### Lattice parameter b, net spin moment per atom, density and lattice parameter a across crystals of space group Immm

Below you'll find 6 crystals of space group Immm with their lattice parameter b, net spin moment per atom, density and lattice parameter a. These are calculated values. The method was PBEsol, run in SIESTA.

| crystal | b (Å) | net moment per atom (μB) | density (g/cm³) | a (Å) |
|---|---|---|---|---|
| FePb2O3 | 3.8562 | 0.5 | 9.52 | 3.598 |
| Zr2VCN2 | 4.4164 | 0.0 | 6.82 | 3.183 |
| Na2CrO2 | 4.6762 | 0.7 | 3.22 | 2.931 |
| Cr3CN2 | 4.0286 | 0.8 | 6.48 | 2.884 |
| Fe2NiCu2 | 3.5804 | 1.1 | 8.91 | 2.474 |
| Co2NiCu2 | 3.4942 | 0.7 | 9.43 | 2.474 |

Crystals with a larger net spin moment per atom mostly have a smaller lattice parameter a. It is a tendency, not a strict rule. Against this, Cr3CN2 has a larger net spin moment per atom than Co2NiCu2 (0.8 μB against 0.7 μB). Its lattice parameter a, 2.884 Å, is larger than that of Co2NiCu2, 2.474 Å. The net spin moment per atom of Fe2NiCu2 is the largest here, 1.1 μB. The net spin moment per atom of Zr2VCN2 is the smallest, 0.0 μB.